### Crystals of space group P3m1: density, formation energy and volume per atom

For 14 crystals of space group P3m1, the density, formation energy and volume per atom given here were computed at the PBE level using Quantum ESPRESSO 7.5.

```
crystal        density (g/cm³)  formation energy (eV/atom)  volume per atom (Å³)
TiTa4WC6                 13.03                      -0.571                  10.9
W2MoN3                   11.81                      -0.109                  11.9
NiPtSi                   11.37                      -0.525                  13.7
Nb2WMo3                  11.04                      -0.077                  16.5
ZrHf3Nb2N6               10.81                      -1.502                  11.5
HfTa2NbAl2Co6            10.69                      -0.339                  13.5
HfTaNb4N6                10.29                      -1.190                  11.0
Al3CuIr                   7.17                      -0.585                  15.6
Al3GaSb4                  4.41                      -0.161                  30.0
Si6GeSn5                  4.31                       0.150                  26.8
BSbP2                     4.01                       0.219                  20.1
Si5Sn                     3.15                       0.112                  22.8
Al3SbP2                   3.10                      -0.405                  23.7
RbLiSO                    2.49                      -0.970                  23.5
```

Among the crystals listed, Al3GaSb4 has the largest volume per atom, at 30.0 Å³, while TiTa4WC6 has the smallest, at 10.9 Å³. Taken as a whole, the entries with a larger volume per atom show a lower density in most cases. A case that does not fit is the comparison of NiPtSi (volume per atom 13.7 Å³, density 11.37 g/cm³) with HfTaNb4N6 (volume per atom 11.0 Å³, density 10.29 g/cm³), where the larger volume per atom is accompanied by a higher density. In NiPtSi, each atom takes up more volume than in HfTaNb4N6, yet NiPtSi is the denser crystal. The reason is the mean atomic mass, 94 u compared with 68 u, because density is obtained by dividing the mean atomic mass by the volume per atom. A further exception is Al3GaSb4 compared with Si5Sn: the volume per atom of Al3GaSb4 is larger (30.0 Å³ against 22.8 Å³), yet its density is higher (4.41 g/cm³ against 3.15 g/cm³). Density is mean atomic mass over volume per atom. For Al3GaSb4, the mean atomic mass of 80 u exceeds the 43 u of Si5Sn by enough to make Al3GaSb4 the denser of the two, even though each of its atoms occupies more volume. The 3 crystals that contain antimony have a mean volume per atom of 24.6 Å³, compared with 16.2 Å³ for the others. Calculations with PBE usually yield slightly larger volumes than measured, and hence slightly lower densities. Calculations of this type leave open whether all of these crystals can be made, and a number of them exist only on paper.